We calculated the Fermi velocity and mean nearest-neighbour distance of 9 crystals that contain hydrogen with PBEsol, using Quantum ESPRESSO. The values are collected below.

| crystal | mean Fermi velocity (×10⁵ m/s) | mean nearest-neighbour distance (Å) |
|---|---|---|
| Ni2HN (P-4m2) | 1.8 | 1.73 |
| CoH3 (ReO3 type) | 1.9 | 1.55 |
| TiH (P4_2/mmc) | 2.5 | 1.85 |
| ZrH2 (fluorite) | 2.6 | 2.06 |
| LaH (NiAs type) | 3.3 | 2.60 |
| HfH2 (I4/mmm) | 5.1 | 2.03 |
| GaSiPbH (P3m1) | 6.4 | 2.09 |
| PtH (rock salt) | 7.4 | 2.07 |
| SnH2 (I4/mmm) | 10.9 | 2.27 |

There is a general tendency for the mean nearest-neighbour distance to be larger in crystals where the Fermi velocity is higher. Compare PtH and LaH: the Fermi velocity of PtH is higher (7.4 ×10⁵ m/s against 3.3 ×10⁵ m/s), while its mean nearest-neighbour distance of 2.07 Å is smaller than the 2.60 Å of LaH. The highest Fermi velocity in the table belongs to SnH2 (10.9 ×10⁵ m/s), the lowest to Ni2HN (1.8 ×10⁵ m/s).